# Point defects in crystals that contain aluminium, calculated change in volume per atom and distance to the site's neighbours

Below are change in volume per atom and distance to the site's neighbours of 7 point defects in crystals that contain aluminium. All values come from SevenNet-l3i5 calculations in SevenNet.

| crystal | crystal structure | defect | change in volume (%) | mean distance to neighbours (Å) |
|---|---|---|---|---|
| AlGaO3 | R32 | Cl-doped, cell of 40 atoms | 3.44 | 2.25 |
| LiAlS2 | P3m1 | Pb-doped, cell of 36 atoms | 3.41 | 2.90 |
| Cr2AlB2 | Cmmm | 25% V | 1.52 | 2.20 |
| SrAlSi | P-6m2 | Cd-doped, cell of 24 atoms | 1.22 | 2.55 |
| Al2AsN | Cm | Ga-doped, cell of 32 atoms | 0.06 | 2.00 |
| AlGa2As3 | I-4m2 | Zn-doped, cell of 30 atoms | -0.22 | 2.49 |
| Mg2AlAgTe4 | I-42m | S-doped, cell of 40 atoms | -1.89 | 2.53 |

In this set, the distance to the site's neighbours does not follow the change in volume per atom in any clear way. The largest change in volume per atom is found for Cl-doped AlGaO3 and the smallest change in volume per atom for S-doped Mg2AlAgTe4, at 3.44 % and -1.89 %.